## Calculated net spin moments per atom of crystals of space group P6_3/mmc that contain manganese

This section turns to 19 crystals of space group P6_3/mmc that contain manganese, whose net spin moments per atom were computed with r2SCAN as implemented in VASP 6.6.1 and are listed in the table that follows. The crystal structures used in these calculations had previously been relaxed with PBEsol. Whereas the other quantities were calculated, the mean atomic mass is obtained directly from the formula of each crystal.

```
crystal  net moment per atom (μB)  mean atomic mass (u)
MnCoGe                      1.360                    62
BaMnS3                      0.602                    58
MnInO3                      0.800                    44
MnFeGe                      1.556                    61
SrMnO3                      0.601                    38
ScMnO3                      0.800                    30
MnFeSn                      1.893                    76
MnFeSi                      1.399                    46
MnOsSn                      1.220                   121
MnSi                        1.389                    42
Mn3Ge                       1.394                    59
ZrMn2                       0.687                    67
TaMn2                       0.788                    97
MnSb                        1.999                    88
MnNi2Sb                     1.095                    74
MnSbO3                      0.800                    45
MnIr3                       0.525                   158
BaMnO3                      0.600                    48
Mn2Sn                       2.189                    76
```

Within this set, Mn2Sn has the largest net spin moment per atom, at 2.189 μB, whereas MnIr3 has the smallest net spin moment per atom, at 0.525 μB. In this table, the net spin moment per atom and the mean atomic mass do not appear to be related in any clear way. TaMn2 and MnSbO3 share almost the same net spin moment per atom (0.788 μB as against 0.800 μB), and yet the mean atomic mass of TaMn2, 97 u, stands clearly apart from the 45 u of MnSbO3.